### Bulk modulus and maximum zone-centre phonon frequency without LO shift of crystals of three elements

The table lists bulk modulus and maximum zone-centre phonon frequency without LO shift for 9 crystals of three elements, calculated with PET-MAD-S 1.6 in UPET 0.3.1.

| crystal | structure | bulk modulus (GPa) | max. phonon at Γ, no LO shift (cm⁻¹) |
|---|---|---|---|
| Sc3TiN4 | Pm-3m | 225 | 545.63 |
| W2MoSi6 | Fmmm | 199 | 442.27 |
| ReMoO6 | P2_1/m | 177 | 928.68 |
| ZrVSi2 | P2_1/m | 151 | 449.36 |
| HfGeN2 | C2/m | 119 | 822.25 |
| CaGe6N8 | Imm2 | 89 | 900.30 |
| SrAl2Ga2 | Imm2 | 53 | 331.01 |
| CaHgBi | half-Heusler | 49 | 132.78 |
| Sr2ZnH6 | I4/mmm | 41 | 1432.43 |

Of all the entries, Sc3TiN4 reaches the highest bulk modulus and Sr2ZnH6 the lowest, with 225 GPa and 41 GPa respectively. Within this set, there is no evident tendency linking maximum zone-centre phonon frequency without LO shift with bulk modulus.